Computed minimum direct gap and volume per atom of selected crystals that contain aluminium

Listed here are 8 crystals that contain aluminium with their minimum direct gap and volume per atom. The values were calculated with PBEsol, using VASP 6.6.1.

| crystal | structure | minimum direct gap (eV) | volume per atom (Å³) |
|---|---|---|---|
| Al2In3As5 | I-4m2 | 0.339 | 26.0 |
| Al4GaAs5 | Imm2 | 1.381 | 22.9 |
| AlB2N3 | I-4m2 | 3.432 | 7.3 |
| AlGa5In2N8 | Cm | 1.152 | 12.2 |
| Al5B2As7 | R3m | 0.352 | 20.3 |
| CaAlInO4 | R3m | 2.449 | 12.6 |
| AlInO3 | I4/mcm | 0.822 | 9.9 |
| Al3Ga3WO12 | R3 | 3.135 | 9.6 |

There is a general tendency for the volume per atom to be smaller in crystals with a larger minimum direct gap. One exception is Al4GaAs5: its minimum direct gap of 1.381 eV is larger than the 0.822 eV of AlInO3, but its volume per atom, 22.9 Å³, is larger than that of AlInO3, 9.9 Å³.

The volume per atom is largest for Al2In3As5 and smallest for AlB2N3, the two values being 26.0 Å³ and 7.3 Å³. The 3 crystals that contain arsenic have a mean volume per atom of 23.1 Å³, against 10.3 Å³ for the others.